Data set: ruthenium vacancies and their outward shift of the neighbours, maximum shift of a host atom and defect formation energy

Each row of the table is one of 8 ruthenium vacancies. The columns give outward shift of the neighbours, maximum shift of a host atom and defect formation energy, calculated with SevenNet-0 and the program SevenNet.

| crystal | crystal structure | defect | mean outward shift of neighbours (Å) | max. shift of a host atom (Å) | defect formation energy (eV) |
|---|---|---|---|---|---|
| ZrRu2 | P6_3/mmc | Ru vacancy (site 2 of 2), cell of 35 atoms | -0.093 | 0.093 | 1.9 |
| TaNbRu6 | P4/mmm | Ru vacancy (next to 4 Nb and 8 Ru), cell of 31 atoms | -0.057 | 0.139 | 2.0 |
| Ni3PdRu4Si4 | Pm | Ru vacancy (site 1 of 4), cell of 23 atoms | -0.046 | 0.233 | 0.6 |
| RuB2 | Pmmn | Ru vacancy, cell of 23 atoms | -0.003 | 0.078 | 1.8 |
| RuGe | CsCl type | Ru vacancy, cell of 31 atoms | 0.006 | 0.017 | 0.0 |
| TiRuO4 | P-42_1m | Ru vacancy, cell of 23 atoms | 0.142 | 0.261 | 3.5 |
| RuPbO4 | P-42_1m | Ru vacancy, cell of 23 atoms | 0.213 | 0.994 | 4.6 |
| IrRu3O8 | C2/m | Ru vacancy (site 2 of 2), cell of 23 atoms | 0.216 | 0.269 | 3.3 |

Next we compare the maximum shift of a host atom with the defect formation energy. Crystals with a larger maximum shift of a host atom mostly have a higher defect formation energy as well. An exception to the trend: the Ru vacancy in Ni3PdRu4Si4 has a larger maximum shift of a host atom than the Ru vacancy in ZrRu2 (0.233 Å against 0.093 Å), but a lower defect formation energy (0.6 eV against 1.9 eV). The maximum shift of a host atom ranges from 0.017 Å for the Ru vacancy in RuGe to 0.994 Å for the Ru vacancy in RuPbO4. So the Ru vacancy in RuPbO4 has the largest value, and the Ru vacancy in RuGe has the smallest.

Every defect in this exercise is neutral. The defect energies are taken relative to the pure elements.